**Calculated formation energy, density and volume per atom for crystals of three elements**

For 13 crystals of three elements I calculated the formation energy, density and volume per atom with rVV10, using VASP 6.6.1. The results are in the table. Unlike the other columns, the mean atomic mass follows directly from the formula.

| crystal | mean atomic mass (u) | formation energy (eV/atom) | density (g/cm³) | volume per atom (Å³) |
|---|---|---|---|---|
| MnBN2 (P-6m2) | 23 | -0.033 | 3.09 | 12.6 |
| CdNiCl4 (C2/m) | 52 | -1.020 | 3.86 | 22.4 |
| Mo4Te7Se (P3m1) | 113 | -0.212 | 7.22 | 26.0 |
| Al2InAs3 (P3m1) | 66 | 0.104 | 4.68 | 23.3 |
| Si4GeSn3 (P2) | 68 | 0.148 | 4.22 | 26.6 |
| InCuS (Pma2) | 70 | -0.195 | 4.74 | 24.6 |
| TiPdTe4 (P2/m) | 111 | -0.392 | 6.59 | 27.9 |
| ScAuO2 (P4/mmm) | 68 | -1.587 | 7.68 | 14.8 |
| Zr3Se2S4 (P-3m1) | 62 | -1.564 | 4.29 | 24.1 |
| Ga4TeSe3 (P3m1) | 80 | -0.474 | 4.89 | 27.3 |
| InCuO (Pma2) | 65 | -0.602 | 5.86 | 18.4 |
| MgGe3O4 (Amm2) | 38 | -1.567 | 4.19 | 15.2 |
| Hf3Te5Se (R3) | 139 | -0.840 | 7.50 | 30.8 |

ScAuO2 has the highest density in the table, 7.68 g/cm³, and MnBN2 has the lowest density, 3.09 g/cm³. On the whole, the density is higher where the mean atomic mass is higher. An exception is TiPdTe4: its mean atomic mass is higher than that of ScAuO2 (111 u against 68 u), yet its density is lower (6.59 g/cm³ against 7.68 g/cm³). The larger volume per atom of TiPdTe4, 27.9 Å³ against 14.8 Å³ for ScAuO2, makes it the less dense crystal, even with its heavier atoms. Density is mean atomic mass over volume per atom, so nothing else is needed to explain this.